Calculated values of defect formation energy and maximum atomic spin moment for point defects in crystals that contain gallium

Using PBEsol in GPAW, we calculated the defect formation energy and maximum atomic spin moment of 9 point defects in crystals that contain gallium, which the table below summarizes.

| crystal | crystal structure | defect | defect formation energy (eV) | max. spin moment of an atom (μB) |
|---|---|---|---|---|
| V6GaGe | Pm-3 | Ga-on-Ge antisite, cell of 32 atoms | 0.752 | 0.15 |
| GaP | R-3m | Ga-on-P antisite, cell of 28 atoms | 1.253 | 0.00 |
| Hf6Ga2Fe | P-62m | Fe-on-Hf antisite (13-fold site), cell of 27 atoms | 1.376 | 2.29 |
| MnGaCo2 | Heusler | Co-on-Ga antisite, cell of 32 atoms | 1.446 | 2.62 |
| Ga2TeS2 | I4_1md | Ga-on-Te antisite, cell of 30 atoms | 2.157 | 0.19 |
| BaLi3GaTe4 | P-43m | Te-on-Li antisite, cell of 36 atoms | 2.438 | 0.21 |
| MnGa4 | Im-3m | Mn-on-Ga antisite, cell of 30 atoms | 2.446 | 2.95 |
| GaMo4S8 | F-43m | Ga-on-S antisite (4-fold site), cell of 26 atoms | 3.344 | 0.00 |
| Ga2Se3 | I4_1md | Se-on-Ga antisite, cell of 40 atoms | 3.821 | 0.20 |

The defect formation energy spans from 0.752 eV for the Ga-on-Ge antisite in V6GaGe to 3.821 eV for the Se-on-Ga antisite in Ga2Se3. No systematic trend connects the defect formation energy with the maximum atomic spin moment in the table. Although their defect formation energy is almost equal, at 2.438 eV for the Te-on-Li antisite in BaLi3GaTe4 and 2.446 eV for the Mn-on-Ga antisite in MnGa4, the two differ clearly in maximum atomic spin moment: 0.21 μB against 2.95 μB.

Energies are given for neutral defects, with the pure elements as the source and sink of exchanged atoms.